### Table of Drude plasma energy and density of states near the Fermi level for crystals of two elements

For 11 crystals of two elements, the Drude plasma energy and density of states near the Fermi level were calculated with LDA (VWN), using FLEUR MaX-R8.1, and the results are collected in the table. Lattice and atomic positions were taken from an earlier relaxation carried out with PBEsol.

| crystal | structure | Drude plasma energy (eV) | DOS within 0.2 eV of the Fermi level (states/eV per atom) |
|---|---|---|---|
| YAs | rock salt | 2.5 | 0.117 |
| ScSb | rock salt | 3.0 | 0.185 |
| WC | WC type | 3.4 | 0.150 |
| MoC | WC type | 4.3 | 0.212 |
| ZrRu | CsCl type | 5.0 | 0.317 |
| LaSe | rock salt | 5.4 | 0.617 |
| MoP | WC type | 5.6 | 0.385 |
| YSe | rock salt | 6.5 | 0.494 |
| ScS | rock salt | 6.8 | 0.511 |
| NiMo | P4/mmm | 7.0 | 1.042 |
| HfN | rock salt | 9.3 | 0.305 |

The density of states near the Fermi level and the Drude plasma energy move mostly in the same direction: a higher density of states near the Fermi level usually goes with a higher Drude plasma energy. The density of states near the Fermi level of LaSe is higher than that of HfN, 0.617 states/eV per atom compared with 0.305 states/eV per atom, and still its Drude plasma energy is lower: 5.4 eV for LaSe, 9.3 eV for HfN. The highest Drude plasma energy in this set belongs to HfN (9.3 eV) and the lowest to YAs (2.5 eV).